We calculate the work function and density of states near the Fermi level of 14 films with (111) faces with PBE, using CP2K, and collect the values in the table below. A relaxation with PBEsol provides the crystal structures used here.

| crystal | crystal structure | film | work function (eV) | DOS within 0.2 eV of the Fermi level (states/eV per atom) |
|---|---|---|---|---|
| Zr9Tl2Cd(111) | – | 8 Å, Tl at the surface | 4.006 | 1.69 |
| Al3Co(111) | Cu3Au type | 13.0 Å | 4.475 | 0.45 |
| Nb3Sn(111) | – | 7 Å, Sn at the surface | 4.772 | 1.28 |
| Co2CuSi3(111) | – | 12 Å, Cu at the surface | 4.585 | 0.46 |
| La2MnGa3Ge3(111) | – | 10 Å, Ge at the surface | 3.827 | 0.31 |
| LaPd3(111) | Cu3Au type | 9.6 Å | 3.453 | 0.36 |
| AgPd(111) | – | 9 Å, Pd at the surface | 5.030 | 0.54 |
| Nb5Cd9Ag6(111) | – | 12 Å, Ag at the surface | 4.156 | 0.75 |
| Ag(111) | – | 9 Å, Ag at the surface | 4.543 | 0.30 |
| Ti2Ni(111) | – | 10 Å, Ti at the surface | 2.850 | 1.70 |
| W(111) | Pm-3n | 8.4 Å | 4.389 | 0.90 |
| Rb2WCl6(111) | Fm-3m | 22.7 Å | 3.965 | 1.20 |
| In3Pt2Sn(111) | – | 15 Å, Sn at the surface | 4.315 | 0.46 |
| MgScPd2(111) | – | 8 Å, Pd at the surface | 3.612 | 0.83 |

The density of states near the Fermi level ranges from 0.30 states/eV per atom for Ag(111) to 1.70 states/eV per atom for Ti2Ni(111). Across the table, the density of states near the Fermi level gives no clear indication of the work function. A close match in density of states near the Fermi level, 1.69 states/eV per atom for Zr9Tl2Cd(111) and 1.70 states/eV per atom for Ti2Ni(111), comes here with a clear gap in work function, 4.006 eV against 2.850 eV.